Computed surface energy, work function and density of states near the Fermi level of films with (111) faces

Here are 15 films with (111) faces with their surface energy, work function and density of states near the Fermi level. None of these numbers were measured. They come from PBEsol calculations run in Quantum ESPRESSO.

```
crystal     crystal structure    film  surface energy (J/m²)  work function (eV)  DOS within 0.2 eV of the Fermi level (states/eV per atom)
In(111)                   bcc   6.4 Å                    0.5               4.008                                                        0.5
RuGe2(111)           fluorite  10.2 Å                    0.8               4.550                                                        0.6
Al(111)                   fcc  16.2 Å                    1.0               4.099                                                        0.4
Au(111)                   bcc   8.4 Å                    1.2               5.052                                                        0.4
Al2Pt(111)       antifluorite  13.6 Å                    1.3               4.233                                                        0.5
Cu(111)                   fcc  22.7 Å                    1.6               4.951                                                        0.3
LaB6(111)               Pm-3m  11.9 Å                    1.8               4.048                                                        0.1
Co3Au(111)         Cu3Au type   6.3 Å                    1.8               5.160                                                        0.9
AlPt3(111)         Cu3Au type   6.7 Å                    2.0               5.281                                                        0.9
Ti3Au(111)         Cu3Au type  11.6 Å                    2.0               4.368                                                        1.6
FeNi3(111)         Cu3Au type   4.0 Å                    2.4               5.120                                                        1.2
TaRu3(111)         Cu3Au type   4.5 Å                    2.6               4.810                                                        1.2
Ru(111)                   fcc   6.5 Å                    2.6               5.170                                                        0.9
VIr3(111)          Cu3Au type   8.8 Å                    2.9               5.446                                                        1.0
Ta(111)                   bcc  10.4 Å                    3.0               3.957                                                        1.1
```

Ta(111) has the highest surface energy in the table, at 3.0 J/m². In(111) has the lowest, at 0.5 J/m². In most cases, the crystal with the higher density of states near the Fermi level also has the higher surface energy. The tendency does not hold for RuGe2(111) and LaB6(111). With 0.6 states/eV per atom against 0.1 states/eV per atom, RuGe2(111) has the higher density of states near the Fermi level, but with 0.8 J/m² against 1.8 J/m², its surface energy is lower.